### Results for point defects in crystals that contain antimony: distance to the site's neighbours, change in volume per atom and substitution energy

This table gives the distance to the site's neighbours, change in volume per atom and substitution energy of 10 point defects in crystals that contain antimony. All values were calculated with SevenNet-0 using SevenNet.

| crystal | crystal structure | defect | mean distance to neighbours (Å) | change in volume (%) | substitution energy (eV) |
|---|---|---|---|---|---|
| GaSb | zinc blende | W-doped, cell of 32 atoms | 2.667 | -0.2 | 3.04 |
| Al4SbAsP2 | P-42m | C-doped, cell of 32 atoms | 2.009 | -2.9 | 1.99 |
| GaInSbP | P3m1 | Pb-doped, cell of 36 atoms | 2.885 | 0.7 | 0.70 |
| Al5GaSb2As4 | Cm | Zn-doped, cell of 24 atoms | 2.533 | 0.2 | 0.29 |
| Al2Ga2Sb3As | R3m | Cd-doped, cell of 32 atoms | 2.783 | 0.9 | 0.24 |
| AlIn2Sb2As | P3m1 | Zn-doped, cell of 24 atoms | 2.660 | -0.4 | 0.12 |
| In2SbAs | R3m | Zn-doped, cell of 28 atoms | 2.607 | -2.2 | 0.01 |
| Mo3Sb7 | Im-3m | As-doped, cell of 40 atoms | 2.864 | -0.4 | -0.27 |
| Al5In3Sb8 | Pm | As-doped, cell of 32 atoms | 2.572 | -1.7 | -0.32 |
| MgSb2O6 | P4_2/mnm | F-doped, cell of 36 atoms | 2.176 | 1.7 | -0.40 |

The distances to the site's neighbours show no clear dependence on the substitution energies in this table. I obtain the highest substitution energy for W-doped GaSb, with 3.04 eV, and the lowest for F-doped MgSb2O6, with -0.40 eV. I treat all defects as neutral, and the reference for exchanged atoms is the pure elements.